The table lists the mean nearest-neighbour distance, degree of spin polarisation near the Fermi level and maximum atomic spin moment of 8 crystals of three elements, calculated with PBEsol in VASP 6.6.1. The mean atomic mass column followed directly from each formula and was not calculated.

```
crystal,structure,mean atomic mass (u),mean nearest-neighbour distance (Å),degree of spin polarisation (%),max. spin moment of an atom (μB)
ScTiCu2,P4/mmm,55.0,2.661,23,0.4
LaIn2Fe,Cmmm,106.1,2.774,36,2.1
Mn5Ni4Pt,P4/mmm,70.5,2.506,46,3.6
MnFeP,P-62m,47.3,2.291,46,2.8
Fe5Co3Pd2,P4/mmm,66.9,2.482,65,3.0
FeNiPd2,P2/m,81.8,2.603,70,3.0
Co6NiPd,Pm,64.8,2.441,74,1.7
ErAuSn,half-Heusler,161.0,2.883,90,2.6
```

The mean nearest-neighbour distance was largest for ErAuSn, with 2.883 Å, and smallest for MnFeP, with 2.291 Å. A higher mean atomic mass tended to go with a larger mean nearest-neighbour distance. An exception appeared between Mn5Ni4Pt and ScTiCu2. The mean atomic mass was 70.5 u for Mn5Ni4Pt and 55.0 u for ScTiCu2, but the mean nearest-neighbour distance was 2.506 Å and 2.661 Å, so the mean nearest-neighbour distance of Mn5Ni4Pt was smaller.